Using CP2K at the PBE+D3 level, we computed the minimum direct gaps of 11 crystals of three elements. The table collects these results. The structures used here were not relaxed with the same method: they had been relaxed with PBEsol beforehand. Mind that the mean atomic mass was not calculated in the same sense as the other columns: it is fixed by the chemical formula.

```
crystal    structure  minimum direct gap (eV)  mean atomic mass (u)
Hg2P3Cl         C2/c                    1.665                 88.26
Mg4Zn3O7          Cm                    2.565                 28.95
Al5As4P          R3m                    2.076                 46.56
Zn2SeS         P-4m2                    1.647                 60.45
Si3SnO8         Immm                    3.436                 27.58
Zn2SeS           R3m                    1.510                 60.45
Al5In2As7      I-4m2                    1.109                 63.50
Si3GeO8          R3m                    4.396                 23.74
In2Ge2O7        C2/m                    1.987                 44.26
MgGeN2          R-3m                    2.828                 31.24
Ga3AlAs4        P3m1                    0.611                 66.98
```

Of the crystals in the table, Si3GeO8 has the largest minimum direct gap, 4.396 eV, and Ga3AlAs4 has the smallest, 0.611 eV. In most cases, the crystal with the higher mean atomic mass has the smaller minimum direct gap. The tendency does not hold for Hg2P3Cl and Zn2SeS (R3m). The mean atomic mass of Hg2P3Cl is higher, 88.26 u against 60.45 u, but its minimum direct gap, 1.665 eV, is larger than that of Zn2SeS (R3m), 1.510 eV. Split the table into the 4 crystals that contain oxygen and the rest. The mean minimum direct gap is 3.096 eV in the first group and 1.635 eV in the second.